**Values of maximum zone-centre phonon frequency without LO shift, mean nearest-neighbour distance and shear modulus for crystals that contain bismuth**

For 16 crystals that contain bismuth, the maximum zone-centre phonon frequency without LO shift, mean nearest-neighbour distance and shear modulus were computed with PET-OMAD-S using UPET 0.3.1, and the results are given in the table.

```
crystal	max. phonon at Γ, no LO shift (cm⁻¹)	mean nearest-neighbour distance (Å)	shear modulus (GPa)
Ba3SrBi2 (Immm)	112	3.57	14.20
Ca3Bi2 (P-3m1)	171	3.20	13.29
Ca4Ag2PbBi (R-3m)	176	3.19	21.17
In2Bi3Sb (P-6m2)	104	3.12	5.80
NaMgBi (P4/nmm)	251	3.05	13.70
LuScBiSb (R3m)	216	2.95	22.38
Bi3SbTe3Se3 (Cm)	167	2.93	17.23
NbBiTe4 (Pmn2_1)	205	2.82	15.90
GaInBi2 (P3m1)	165	2.79	14.47
NbBiAs2I2 (Imm2)	252	2.73	10.70
Ga3Bi2Sb (P3m1)	198	2.69	19.20
AlGaBiAs (Pmm2)	315	2.55	25.38
WBiP (Pmn2_1)	411	2.53	50.74
BiAsO4 (I4_1/a)	759	1.85	43.95
V2AgBiO7 (C2)	880	1.81	21.12
VBi2PO8 (I-4)	909	1.77	43.13
```

Among these crystals, WBiP shows the highest shear modulus (50.74 GPa), while In2Bi3Sb shows the lowest (5.80 GPa). Across the table, the shear modulus is usually higher where the maximum zone-centre phonon frequency without LO shift is higher. Compared with Bi3SbTe3Se3, NbBiAs2I2 has a higher maximum zone-centre phonon frequency without LO shift (252 cm⁻¹ versus 167 cm⁻¹) but a lower shear modulus (10.70 GPa versus 17.23 GPa), contrary to the general pattern. A mean shear modulus of 36.07 GPa is found for the 3 crystals that contain oxygen, against 18.78 GPa for all others in the table.